Calculated transverse speed of sound, maximum zone-centre phonon frequency without LO shift and shear modulus for crystals of three elements

Calculations with PET-OMAD-S, performed in UPET, provide the transverse speed of sound, maximum zone-centre phonon frequency without LO shift and shear modulus of the 9 crystals of three elements tabulated below.

```
crystal               transverse speed of sound (km/s)  max. phonon at Γ, no LO shift (cm⁻¹)  shear modulus (GPa)
InAuTe2 (R3m)                                    1.284                                177.00                   12
Mg6Se5S (Cm)                                     1.982                                335.60                   12
Zn2CdSe3 (I-4m2)                                 2.027                                214.67                   23
Si5Sn2Pb (Cmm2)                                  2.373                                424.90                   27
BeHgS2 (P-4m2)                                   2.295                                530.58                   32
VRuSi (half-Heusler)                             2.428                                307.32                   39
SiSn2C5 (R3m)                                    2.847                               1133.80                   45
TiAlN (I-4m2)                                    3.869                                644.91                   63
ReWO6 (Cmmm)                                     4.142                                986.25                  112
```

Of all crystals listed, SiSn2C5 shows the highest maximum zone-centre phonon frequency without LO shift (1133.80 cm⁻¹). At the other end of the range stands InAuTe2, with 177.00 cm⁻¹. The data suggest that transverse speed of sound and maximum zone-centre phonon frequency without LO shift are linked, in the sense that a higher maximum zone-centre phonon frequency without LO shift is mostly found together with a higher transverse speed of sound. Against this tendency, VRuSi has a higher transverse speed of sound than BeHgS2 (2.428 km/s and 2.295 km/s) but a lower maximum zone-centre phonon frequency without LO shift (307.32 cm⁻¹ and 530.58 cm⁻¹).